We worked through 11 films that contain strontium in Quantum ESPRESSO, computing the work function and surface energy of each with PBEsol, and the results went into the table below.

| crystal | crystal structure | film | work function (eV) | surface energy (J/m²) |
|---|---|---|---|---|
| BaSrRh4Ge4(010) | C2/m | 6.3 Å | 3.7 | 1.37 |
| SrFe2O3(100) | Cmmm | 3.8 Å | 3.3 | 0.93 |
| BaSrAlGa3(11-20) | P3m1 | 4.4 Å | 3.0 | 0.85 |
| Ba2SrSi6(11-20) | P-3m1 | 8.0 Å | 3.3 | 0.63 |
| Sr2N(11-20) | R-3m | 9.5 Å | 2.3 | 0.64 |
| SrCu2O3(100) | Pmmn | 5.9 Å | 4.1 | 0.96 |
| Sr3P2(10-10) | P-3m1 | 13.2 Å | 3.5 | 1.09 |
| Ba3Sr(110) | Fm-3m | 3.4 Å | 2.4 | 0.42 |
| Sr2VO4(001) | I4/mmm | 18.9 Å | 1.8 | 0.69 |
| Sr4Sb2O(100) | I4/mmm | 7.4 Å | 3.2 | 0.85 |
| Sr2CdPt2(100) | Immm | 6.8 Å | 3.3 | 0.88 |

When we lined up work function against surface energy, the crystals with a larger work function mostly had a higher surface energy too, though not in every case. One exception was Ba2SrSi6(11-20) against BaSrAlGa3(11-20). Ba2SrSi6(11-20) had the larger work function (3.3 eV against 3.0 eV), yet its surface energy was lower, 0.63 J/m² against 0.85 J/m². The highest surface energy in the table belonged to BaSrRh4Ge4(010) (1.37 J/m²), and the lowest surface energy belonged to Ba3Sr(110) (0.42 J/m²).